Fermi velocity, elastic constant C13 and mean nearest-neighbour distance of crystals of two elements

The Fermi velocity, elastic constant C13 and mean nearest-neighbour distance in the following table were computed in GPAW with PBE, for 15 crystals of two elements.

```
crystal            mean Fermi velocity (×10⁵ m/s)  C13 (GPa)  mean nearest-neighbour distance (Å)
NaGe2 (CdI2 type)                            4.96       14.3                                 2.73
MgPb3 (P-6m2)                               10.67       30.5                                 3.31
YTe (WC type)                                2.67       42.7                                 3.11
ZnCd (WC type)                              12.33       44.5                                 2.90
CdAg (WC type)                              12.50       57.6                                 2.97
Al3Co (P4/mmm)                               5.78       63.4                                 2.55
InCu (P4/mmm)                               11.11       68.4                                 2.87
CuSn (P4/mmm)                               12.01       74.1                                 2.93
Ga2Co (P4/mmm)                               5.08       86.2                                 2.51
AlNi (R-3m)                                  6.18       86.4                                 2.51
FeSi2 (P4/mmm)                               2.32       98.8                                 2.35
MnAl (P4/mmm)                                4.68      105.4                                 2.62
MoP (WC type)                                5.93      151.4                                 2.46
WP (WC type)                                 6.56      174.4                                 2.47
NbB2 (P6/mmm)                                8.17      186.0                                 2.01
```

Crystals with a higher elastic constant C13 mostly have a smaller mean nearest-neighbour distance. CdAg and NaGe2 go against this. The elastic constant C13 of CdAg is higher (57.6 GPa against 14.3 GPa), but its mean nearest-neighbour distance is larger than that of NaGe2 (2.97 Å against 2.73 Å).

A further case is MnAl compared with Ga2Co. Their elastic constant C13 values are 105.4 GPa and 86.2 GPa, so the higher elastic constant C13 belongs to MnAl, while their mean nearest-neighbour distance values are 2.62 Å and 2.51 Å, which means the mean nearest-neighbour distance of MnAl is larger. The elastic constant C13 ranges from 14.3 GPa for NaGe2 to 186.0 GPa for NbB2.